Results for crystals of space group P2_1/c: electronic permittivity, static permittivity, effective electron mass and band gap

Calculated values of electronic permittivity, static permittivity, effective electron mass and band gap follow for 10 crystals of space group P2_1/c. Method: PBEsol. Program: VASP.

| crystal | electronic relative permittivity | static relative permittivity | electron mass (mₑ) | band gap (eV) |
|---|---|---|---|---|
| LiBO2 | 2.65 | 5.4 | 0.626 | 5.519 |
| NaCO2 | 2.36 | 5.7 | 3.024 | 3.308 |
| SrMgO4 | 3.39 | 11.1 | 1.181 | 2.611 |
| SnSiO4 | 4.07 | 15.1 | 0.287 | 2.067 |
| BaSnO2 | 5.81 | 17.0 | 0.657 | 1.406 |
| ZrO2 | 5.31 | 20.3 | 1.403 | 3.573 |
| TiO2 | 7.72 | 27.5 | 1.833 | 2.228 |
| HfGeO4 | 4.74 | 27.8 | 0.422 | 2.609 |
| LiLa2TaO6 | 4.82 | 30.1 | 2.165 | 3.900 |
| TiGeO4 | 6.22 | 198.0 | 1.210 | 1.453 |

The static permittivity ranges from 5.4 for LiBO2 to 198.0 for TiGeO4. Sorting by electronic permittivity roughly sorts by static permittivity too. A higher electronic permittivity mostly means a higher static permittivity.

The trend fails for BaSnO2 and HfGeO4. Of the two, BaSnO2 has the higher electronic permittivity, at 5.81 against 4.74. Yet its static permittivity of 17.0 is lower than the 27.8 of HfGeO4. TiO2 and LiLa2TaO6 are another exception. TiO2 has the higher electronic permittivity (7.72 against 4.82), but its static permittivity is lower (27.5 against 30.1). As a rule, PBEsol underestimates band gaps compared with measurement.